Formation energy, maximum atomic spin moment and volume per atom of crystals of four elements

This table covers formation energy, maximum atomic spin moment and volume per atom for 9 crystals of four elements. The numbers come from calculations. They were run in VASP 6.6.1 with PBE+U. One column is not computed: the mean atomic mass. It is taken from the formula.

```
crystal	formation energy (eV/atom)	max. spin moment of an atom (μB)	volume per atom (Å³)	mean atomic mass (u)
Ca2AlNiO5 (Ima2)	-2.74	1.49	11.96	27
CrFeP2O8 (P2_1/m)	-2.45	4.34	11.61	25
NaV2PbF9 (C2/c)	-3.09	1.90	14.05	39
Eu2GaOs5Si8 (I4/mmm)	-0.16	6.66	15.59	97
Sr3CrCuO6 (C2/c)	-2.50	2.89	14.05	43
NaFe2PbF9 (C2/c)	-2.75	4.42	13.88	39
NbVMnO6 (R3)	-2.42	4.65	13.19	33
CsNa7Fe2O6 (C2/m)	-1.54	3.68	17.00	31
Na2AlCoF7 (Imma)	-3.18	2.79	12.51	24
```

- Compare the formation energy with the maximum atomic spin moment. Crystals with a higher formation energy mostly have a larger maximum atomic spin moment too. This is a tendency, not a rule.
- Not every pair fits. Ca2AlNiO5 has the higher formation energy, -2.74 eV/atom compared with -3.18 eV/atom for Na2AlCoF7. Its maximum atomic spin moment, 1.49 μB, is smaller than the 2.79 μB of Na2AlCoF7.
- A further exception follows. For Sr3CrCuO6, the formation energy is -2.50 eV/atom. For NaFe2PbF9, it is -2.75 eV/atom. So Sr3CrCuO6 has the higher formation energy. But the maximum atomic spin moment of Sr3CrCuO6 is smaller, at 2.89 μB against 4.42 μB for NaFe2PbF9.
- A similar formation energy does not mean a similar maximum atomic spin moment. Ca2AlNiO5 has -2.74 eV/atom and NaFe2PbF9 has -2.75 eV/atom. Yet their maximum atomic spin moment values are 1.49 μB and 4.42 μB.